The table below lists the density and maximum atomic spin moment of 15 crystals that contain chromium. All values were calculated with PBEsol in VASP.

| crystal | structure | density (g/cm³) | max. spin moment of an atom (μB) |
|---|---|---|---|
| CrPO5 | P4/n | 3.21 | 0.993 |
| KCrBr3 | cubic perovskite | 3.97 | 3.647 |
| TiCrCuS4 | Imma | 4.12 | 2.660 |
| Ti4CrN3 | P6_3/mmc | 5.51 | 2.081 |
| Ti3CrN4 | P4/mmm | 5.73 | 2.137 |
| CrInAsO6 | P312 | 6.09 | 2.103 |
| CrAs | NiAs type | 6.88 | 2.289 |
| TaCrSe4 | Cmmm | 7.06 | 2.561 |
| TaCrO4 | I4_1md | 7.64 | 2.740 |
| ZnCrFeNi | P4mm | 7.94 | 2.618 |
| Cr2BiSb3 | Pm | 8.52 | 2.107 |
| CrIrO4 | Cmmm | 8.52 | 1.906 |
| CrBiO3 | P4mm | 8.70 | 2.711 |
| CrRu2Si | Heusler | 9.33 | 2.068 |
| CrPtO2 | C2/m | 10.78 | 2.564 |

Of all crystals in the table, KCrBr3 has the largest maximum atomic spin moment, at 3.647 μB. The smallest maximum atomic spin moment belongs to CrPO5, at 0.993 μB. The density does not follow the maximum atomic spin moment in any evident way. The maximum atomic spin moment hardly separates TaCrSe4 (2.561 μB) from CrPtO2 (2.564 μB). The density does, with 7.06 g/cm³ against 10.78 g/cm³.